For 9 point defects in crystals that contain selenium, the table gives the distance to the site's neighbours and change in volume per atom calculated with PBEsol in GPAW.

| crystal | crystal structure | defect | mean distance to neighbours (Å) | change in volume (%) |
|---|---|---|---|---|
| Cd4SeS3 | P3m1 | Cu-doped, cell of 32 atoms | 2.3226 | -2.26 |
| InCuSe2 | I-42d | Al-doped, cell of 32 atoms | 2.4385 | -1.44 |
| NbCu3Se4 | P-43m | Re-doped, cell of 32 atoms | 2.4016 | -0.26 |
| Zn2Cd2SeS3 | P3m1 | 8.33% P | 2.4198 | -0.08 |
| Al2GaInSe6 | P1 | 16.7% Ti | 2.4493 | 0.60 |
| Se | C2 | 4.17% Bi, +2% biaxial strain in the (11-20) plane | 2.7591 | 0.68 |
| Sr3CaSe4 | Pm-3m | Ba-doped, cell of 32 atoms | 3.1475 | 1.35 |
| Mg2Cd4Te3Se3 | P3m1 | Sb-doped, cell of 36 atoms | 2.9067 | 1.35 |
| Al2Se3 | Cc | 16.7% Sb | 2.5840 | 1.90 |

As a rule, a larger distance to the site's neighbours goes with a larger change in volume per atom in this table, though not in every case. Against the tendency, Ba-doped Sr3CaSe4 has a larger distance to the site's neighbours than Al2Se3 with 16.7% Sb (3.1475 Å against 2.5840 Å) and still a change in volume per atom that is smaller, 1.35 % against 1.90 %. Of all entries, Al2Se3 with 16.7% Sb has the largest change in volume per atom, at 1.90 %, and Cu-doped Cd4SeS3 the smallest, at -2.26 %. With almost equal distance to the site's neighbours (2.4385 Å for Al-doped InCuSe2, 2.4493 Å for Al2GaInSe6 with 16.7% Ti), the two still differ clearly in change in volume per atom: -1.44 % and 0.60 %.